We calculated mean nearest-neighbour distance, Drude plasma energy and maximum zone-centre phonon frequency without LO shift for 6 crystals of the CsCl type with PBE, using SIESTA 5.4.2, and put the results in the table below.

| crystal | mean nearest-neighbour distance (Å) | Drude plasma energy (eV) | max. phonon at Γ, no LO shift (cm⁻¹) |
|---|---|---|---|
| YZn | 3.0801 | 4.156 | 139.14 |
| YAu | 3.1073 | 5.313 | 105.10 |
| CuPd | 2.6062 | 5.701 | 212.81 |
| LiMg | 2.9708 | 7.031 | 366.08 |
| AlNi | 2.5087 | 7.077 | 282.32 |
| MgPd | 2.7657 | 7.734 | 243.70 |

Of all the crystals listed, YAu comes out with the largest mean nearest-neighbour distance, 3.1073 Å, while AlNi has the smallest, 2.5087 Å. Crystals with a higher Drude plasma energy mostly have a smaller mean nearest-neighbour distance. One exception is YAu against YZn: YAu has the higher Drude plasma energy (5.313 eV versus 4.156 eV), but its mean nearest-neighbour distance is larger, 3.1073 Å versus 3.0801 Å.